Table of defect formation energy and outward shift of the neighbours for germanium vacancies in crystals that contain germanium

We calculated the defect formation energy and outward shift of the neighbours of 11 germanium vacancies in crystals that contain germanium with PBEsol in GPAW 26.7.0. The table collects the results.

| crystal | crystal structure | defect | defect formation energy (eV) | mean outward shift of neighbours (Å) |
|---|---|---|---|---|
| SiGe5N8 | Pm | Ge vacancy (site 3 of 5), cell of 27 atoms | 9.526 | 0.045 |
| Mg8SiGe3 | Pm-3m | Ge vacancy, cell of 23 atoms | 2.294 | −0.046 |
| GeC | R3m | Ge vacancy (site 4 of 5), cell of 29 atoms | 7.172 | 0.161 |
| SiGe7 | Pmm2 | Ge vacancy (site 1 of 5), +3% biaxial strain in the (100) plane, cell of 31 atoms | 2.920 | −0.193 |
| Ge7C | P3m1 | Ge vacancy (site 5 of 7), cell of 31 atoms | 1.659 | −0.471 |
| Ge3Sn | P6_3mc | Ge vacancy (next to 4 Ge), cell of 31 atoms | 1.317 | −0.582 |
| Si7Ge2C | Cm | Ge vacancy (next to 2 Ge and 2 Si), cell of 29 atoms | 1.585 | −0.368 |
| Si3Ge2 | R3m | Ge vacancy (next to 1 Ge and 3 Si), cell of 29 atoms | 2.395 | −0.599 |
| SiGe | I-4m2 | Ge vacancy (next to 2 Ge and 2 Si), cell of 29 atoms | 2.954 | −0.430 |
| Si5Ge3 | Pmm2 | Ge vacancy (site 3 of 3), cell of 31 atoms | 3.270 | −0.321 |
| GeSnO4 | Pmn2_1 | Ge vacancy, cell of 23 atoms | 11.771 | 0.123 |

In the table, the highest defect formation energy belongs to the Ge vacancy in GeSnO4 (11.771 eV) and the lowest defect formation energy to the Ge vacancy in Ge3Sn (1.317 eV). The crystals with a higher defect formation energy mostly also have a larger outward shift of the neighbours. Compared with the Ge vacancy in Si7Ge2C, the Ge vacancy in Si3Ge2 has the higher defect formation energy (2.395 eV against 1.585 eV), yet its outward shift of the neighbours is smaller, at −0.599 Å against −0.368 Å. The Ge vacancy in SiGe is a further exception: its defect formation energy is higher than that of the Ge vacancy in Mg8SiGe3 (2.954 eV vs. 2.294 eV), yet its outward shift of the neighbours is smaller than that of the Ge vacancy in Mg8SiGe3 (−0.430 Å vs. −0.046 Å).

All defects are neutral. Their energies are given for exchange of atoms with the pure elements.